Computed volume per atom, elastic constant C44 and Young's modulus for crystals of three elements

For 15 crystals of three elements, the table gives the volume per atom, elastic constant C44 and Young's modulus. These are calculated values, obtained with PET-OMat-S in UPET 0.3.1.

```
crystal      structure  volume per atom (Å³)  C44 (GPa)  Young's modulus (GPa)
CrWN            P4/nmm                10.749     103.51                  341.8
Cr2WN3           P-6m2                 9.019      97.99                  379.4
HfWSi             P3m1                17.979      91.70                  134.2
NiCuRu4          P-3m1                13.224      89.68                  286.1
MgSnN2           P-4m2                14.318      86.44                  162.5
Ni2CuSb        Heusler                13.365      74.32                   73.0
Ti3NbC4          P-43m                13.564      66.22                  139.9
TaTlPt    half-Heusler                21.052      60.59                  142.4
AlBAs2            P3m1                18.707      58.44                  146.4
Zn3BeS4          P-43m                18.644      52.10                  100.2
Ga3SbP2          I-4m2                23.717      47.12                   93.7
CaPbTe2           R-3m                34.374      31.07                   53.4
MgNi4S6            R-3                14.808      25.75                   81.6
GaInSe3       P6_3/mmc                25.882      22.90                   42.1
FeCo2Pd2           R3m                13.038      12.95                   78.0
```

The elastic constant C44 and the Young's modulus tend to move in the same direction here, so crystals with a higher elastic constant C44 generally have a higher Young's modulus. One exception is Ni2CuSb, with an elastic constant C44 of 74.32 GPa and a Young's modulus of 73.0 GPa, compared with Zn3BeS4, with an elastic constant C44 of 52.10 GPa and a Young's modulus of 100.2 GPa. Its elastic constant C44 is higher, but its Young's modulus is lower. Taking only the 3 crystals that contain tungsten, the mean elastic constant C44 is 97.73 GPa. The remaining crystals average 52.30 GPa. The elastic constant C44 is highest for CrWN, with 103.51 GPa, and lowest for FeCo2Pd2, with 12.95 GPa.